## Computed effective hole mass, effective electron mass and band gap, crystals that contain indium

SIESTA was used with LDA to calculate the effective hole mass, effective electron mass and band gap of the 10 crystals that contain indium tabulated below. The calculations use structures previously relaxed with a different method, PBE. The mean atomic mass is not a calculated result. It follows directly from the chemical formula.

| crystal | structure | mean atomic mass (u) | hole mass (mₑ) | electron mass (mₑ) | band gap (eV) |
|---|---|---|---|---|---|
| AlGaIn2N4 | Pm | 47.80 | 0.3 | 0.1 | 0.7 |
| AlIn5P6 | Pm | 65.58 | 0.1 | 0.1 | 0.7 |
| In2SiGeO7 | Imma | 40.21 | 4.1 | 0.2 | 1.2 |
| AlInS3 | R3c | 47.60 | 0.7 | 0.1 | 1.2 |
| Al2InAs2P | Imm2 | 58.27 | 0.2 | 0.1 | 1.2 |
| ScAlIn2N4 | Pm | 44.70 | 0.5 | 0.2 | 1.2 |
| ScAlInN3 | Imm2 | 38.13 | 0.5 | 0.5 | 1.7 |
| GaInB2N4 | Pm | 32.77 | 0.7 | 0.4 | 1.9 |
| Al4GaInN6 | R3 | 31.38 | 1.1 | 0.3 | 2.6 |
| Al3InO6 | R32 | 29.18 | 1.9 | 0.3 | 3.4 |

The values of effective hole mass span from 0.1 mₑ (AlIn5P6) up to 4.1 mₑ (In2SiGeO7). There is a broad tendency for a larger effective hole mass to go with a lower mean atomic mass. The trend does not hold for In2SiGeO7 and GaInB2N4. Although In2SiGeO7 has the larger effective hole mass of the two (4.1 mₑ versus 0.7 mₑ), its mean atomic mass of 40.21 u is higher than that of GaInB2N4 (32.77 u).